## Crystals that contain tantalum and their calculated maximum zone-centre phonon frequency without LO shift and density

For 13 crystals that contain tantalum, the maximum zone-centre phonon frequency without LO shift and density were obtained from PBE calculations carried out in SIESTA, and the results are compiled below. Slightly larger volumes than measured are usually obtained with PBE, and the densities are therefore slightly too low. It is not shown by such calculations that all of these crystals can be produced, and several are known only from theory.

| crystal | structure | max. phonon at Γ, no LO shift (cm⁻¹) | density (g/cm³) |
|---|---|---|---|
| TaMo | Cmmm | 215 | 13.59 |
| TaNb2W | F-43m | 227 | 13.03 |
| TaGe | zinc blende | 240 | 8.40 |
| TaCo3 | Cu3Au type | 254 | 12.40 |
| TiTaAl6 | P4/mmm | 352 | 5.08 |
| TaP | WC type | 360 | 11.02 |
| Ta2VN3 | P-6m2 | 618 | 12.23 |
| TaNbC2 | R-3m | 659 | 10.97 |
| Ba2TaGaO6 | P4/mmm | 684 | 7.49 |
| TaSiC2 | R3m | 708 | 7.72 |
| KTaO3 | R-3 | 763 | 5.69 |
| Sr2HfTaO6 | P4/mmm | 771 | 7.59 |
| Li2TaNbO6 | R-3 | 873 | 5.84 |

The maximum zone-centre phonon frequencies without LO shift range from 215 cm⁻¹ for TaMo to 873 cm⁻¹ for Li2TaNbO6. A higher density is generally accompanied by a lower maximum zone-centre phonon frequency without LO shift, although the trend is not strict.

An exception is provided by TaSiC2 and TiTaAl6: TaSiC2 has the higher density (7.72 g/cm³ against 5.08 g/cm³), yet its maximum zone-centre phonon frequency without LO shift is higher (708 cm⁻¹ against 352 cm⁻¹). The mean maximum zone-centre phonon frequency without LO shift is 773 cm⁻¹ for the 4 members that contain oxygen and 404 cm⁻¹ for the remainder of the set. Similar densities are obtained for TaP and TaNbC2 (11.02 g/cm³ against 10.97 g/cm³), whereas their maximum zone-centre phonon frequencies without LO shift are clearly distinct (360 cm⁻¹ against 659 cm⁻¹).